We computed formation energy and band gap with PBE in Quantum ESPRESSO 7.5 for 12 crystals of space group Cc, and the table gives the results. The mean atomic mass simply comes from the formula and is not an output of the calculations.

```
crystal       formation energy (eV/atom)  mean atomic mass (u)  band gap (eV)
YMg2VO6                            -2.69                  28.4           2.22
TiRuO3                             -1.97                  39.4           0.83
GeSeS                              -0.30                  61.2           1.78
In2PbO4                            -1.31                  71.5           2.42
Cs3La3Si2Cl4                       -1.24                  84.5           0.77
Si5GeSb8                            0.28                  84.8           0.00
PdPtSi2                            -0.61                  89.4           0.00
Zn3BeTe4                           -0.42                  89.4           1.61
Cs3La3Si2Br4                       -1.12                  99.3           0.69
NbAlBi                              0.06                 109.6           0.00
Cs3La3Si2I4                        -0.93                 114.9           0.63
NbSnBi                             -0.05                 140.2           0.00
```

In the series Cs3La3Si2Cl4 0.77 eV, Cs3La3Si2Br4 0.69 eV, Cs3La3Si2I4 0.63 eV, only one element changes, moving down its group, and the band gap falls at every step. As a rule, crystals with a larger band gap here have a lower mean atomic mass, though not every pair follows it. The tendency does not hold for Cs3La3Si2Br4 and Si5GeSb8. The band gap is 0.69 eV for Cs3La3Si2Br4 and 0.00 eV for Si5GeSb8, while the mean atomic mass is 99.3 u and 84.8 u respectively, so the mean atomic mass of Cs3La3Si2Br4 is higher. Averaged over the 3 crystals that contain oxygen, the band gap is 1.82 eV, compared with 0.61 eV for the rest.